**Survey of minimum direct gap and static permittivity across crystals that contain nitrogen**

The table below gives the minimum direct gap and static permittivity of 18 crystals that contain nitrogen, calculated with r2SCAN+D3(BJ)-ATM in the unnamed plane-wave code. The column for mean atomic mass follows from each formula alone and is independent of the calculations.

| crystal | structure | minimum direct gap (eV) | mean atomic mass (u) | static relative permittivity |
|---|---|---|---|---|
| BN | wurtzite | 9.0 | 12.4 | 6.83 |
| Si3N4 | P31c | 5.4 | 20.0 | 7.68 |
| AlN | wurtzite | 4.9 | 20.5 | 8.11 |
| Ca2H3NO6 | P-62m | 3.9 | 16.1 | 9.23 |
| MgGeN2 | I-42d | 3.2 | 31.2 | 8.67 |
| ScAlN2 | R-3m | 3.0 | 25.0 | 28.97 |
| ZnAlNO | Pmc2_1 | 2.9 | 30.6 | 8.88 |
| CdCN2 | R-3m | 2.8 | 38.1 | 10.75 |
| Al2GaInN4 | I-4 | 2.6 | 36.8 | 9.47 |
| GaN | wurtzite | 2.4 | 41.9 | 9.80 |
| AlCdNO | Pmc2_1 | 2.0 | 42.3 | 9.62 |
| Sc3InN4 | Pmm2 | 1.9 | 38.2 | 21.89 |
| Al3InN4 | P3m1 | 1.9 | 31.5 | 9.13 |
| Sc4InN5 | I4/m | 1.8 | 36.5 | 39.53 |
| Sc4AlN5 | C2/m | 1.7 | 27.7 | 43.55 |
| Sc4InN5 | C2/m | 1.7 | 36.5 | 41.30 |
| Zr3Ge3N8 | Imm2 | 1.6 | 43.1 | 31.40 |
| Hf3Ge3N8 | Imm2 | 1.5 | 61.8 | 27.27 |

Taken as a whole, the table suggests that a smaller minimum direct gap usually accompanies a higher static permittivity. An exception is ScAlN2 compared with Al3InN4: although the static permittivity of ScAlN2 is higher (28.97 against 9.13), its minimum direct gap is larger (3.0 eV against 1.9 eV). Averaged over the 5 crystals that contain scandium, the static permittivity is 35.05. For the remaining crystals the average is 12.06. Along the series BN 6.83, AlN 8.11, GaN 9.80, in which a single element is replaced by the one below it in the same group, the static permittivity rises at every step.